Calculated values (WC, Quantum ESPRESSO 7.5) of the volume per atom and density of states near the Fermi level are tabulated for 11 crystals that contain tantalum. Values of mean atomic mass follow directly from the chemical formula.

```
crystal	structure	volume per atom (Å³)	DOS within 0.2 eV of the Fermi level (states/eV per atom)	mean atomic mass (u)
TaO	Pm-3m	12.4	0.30	98.5
HfTaRu4Si4	P4/mmm	15.0	0.56	87.6
TaWC2	P-6m2	10.8	0.42	97.2
Zr3TaC4	Pm-3m	12.3	0.21	62.8
Ta3SiGe4	P-43m	23.8	0.67	107.7
TaSi2	P6_222	14.5	0.37	79.0
Zr2Ta2CN	P3m1	14.8	0.61	95.1
Ti2Ta2CN	P3m1	13.0	0.67	80.6
TaAl	CsCl type	16.5	0.92	104.0
Li2TaZnO4	P-6m2	11.0	0.08	40.5
TaVN	P4/nmm	11.4	0.43	82.0
```

As a rule, the volume per atom rises with the density of states near the Fermi level in this table. Against the tendency, the volume per atom of TaWC2 is smaller than that of Zr3TaC4 (10.8 Å³ against 12.3 Å³), although TaWC2 has the higher density of states near the Fermi level (0.42 states/eV per atom against 0.21 states/eV per atom). Ti2Ta2CN and HfTaRu4Si4 likewise depart from the tendency. The density of states near the Fermi level of Ti2Ta2CN is higher (0.67 states/eV per atom against 0.56 states/eV per atom), but its volume per atom, at 13.0 Å³, is smaller than the 15.0 Å³ of HfTaRu4Si4.

It is not shown by these calculations that all of the crystals can be made. Some exist only on paper.